Using revTPSS in VASP 6.6.1, we calculated the band gaps of 6 crystals of space group Cmme, and the results are listed below. Before these calculations, the crystal structures were relaxed with PBEsol. Unlike the other columns, the mean atomic mass comes straight from the formula rather than from the calculations.

| crystal | mean atomic mass (u) | band gap (eV) |
|---|---|---|
| CuAuO | 92.17 | 0.2 |
| InCuO | 64.79 | 0.0 |
| CuAgO | 62.47 | 0.3 |
| FeCo | 57.39 | 0.0 |
| MnFe | 55.39 | 0.0 |
| LiCuO | 28.83 | 1.0 |

There is no obvious link between band gap and mean atomic mass among these crystals.